For 12 crystals that contain nitrogen, we calculated the density of states near the Fermi level and volume per atom with AM05, using Quantum ESPRESSO, and gathered the results in the table.

| crystal | DOS within 0.2 eV of the Fermi level (states/eV per atom) | volume per atom (Å³) |
|---|---|---|
| NbVN2 (P-6m2) | 0.15 | 9.520 |
| ZrHf2C2N (P3m1) | 0.17 | 12.120 |
| TaN (P6_3/mmc) | 0.22 | 10.604 |
| Hf2NbC2N (P3m1) | 0.26 | 11.572 |
| TaNbN2 (P-3m1) | 0.28 | 10.602 |
| NbMoCN (P3m1) | 0.29 | 10.461 |
| WN (P6_3/mmc) | 0.31 | 9.972 |
| HfTaN2 (P-3m1) | 0.40 | 11.168 |
| ZrTi4N5 (I4/m) | 0.40 | 9.849 |
| Pt3N (P6_322) | 0.41 | 13.339 |
| TiTaN2 (P-3m1) | 0.54 | 10.110 |
| Ni3N (P6_322) | 0.59 | 9.436 |

No crystal in the table exceeds the density of states near the Fermi level of Ni3N, at 0.59 states/eV per atom, and none falls below that of NbVN2, at 0.15 states/eV per atom. In this set, the density of states near the Fermi level does not follow the volume per atom in any obvious way. On average, the density of states near the Fermi level is 0.24 states/eV per atom for the 4 crystals that contain niobium and 0.38 states/eV per atom for the others. The volume per atom barely differs between NbVN2 (9.520 Å³) and Ni3N (9.436 Å³), but the density of states near the Fermi level clearly does, at 0.15 states/eV per atom and 0.59 states/eV per atom.